**Calculated formation energy and band gap for crystals of space group Pnma that contain sulfur**

For 12 crystals of space group Pnma that contain sulfur, the formation energy and band gap were calculated with PBE in GPAW 26.7.0. The results are given below.

| crystal | formation energy (eV/atom) | band gap (eV) |
|---|---|---|
| CuAsS | -0.181 | 0.000 |
| AgAsS | -0.086 | 0.000 |
| ZnSO4 | -1.361 | 3.847 |
| FeS | -0.273 | 0.000 |
| MnAsS | -0.267 | 0.000 |
| CuSbS2 | -0.258 | 0.767 |
| Sr2ZnS3 | -1.676 | 2.444 |
| Ba2ZnS3 | -1.684 | 2.115 |
| TaTlS3 | -0.802 | 0.592 |
| BaZrS3 | -1.860 | 1.042 |
| AuAsS | 0.031 | 0.000 |
| VS | -0.909 | 0.000 |

Of the crystals in the table, AuAsS has the highest formation energy, at 0.031 eV/atom, and BaZrS3 has the lowest formation energy, at -1.860 eV/atom. As a rule, the band gap falls as the formation energy rises, although individual crystals deviate.

The tendency does not hold for CuSbS2 and VS. Although CuSbS2 has a higher formation energy (-0.258 eV/atom against -0.909 eV/atom), its band gap is larger (0.767 eV against 0.000 eV). The formation energy increases monotonically along the group series CuAsS -0.181 eV/atom, AgAsS -0.086 eV/atom, AuAsS 0.031 eV/atom.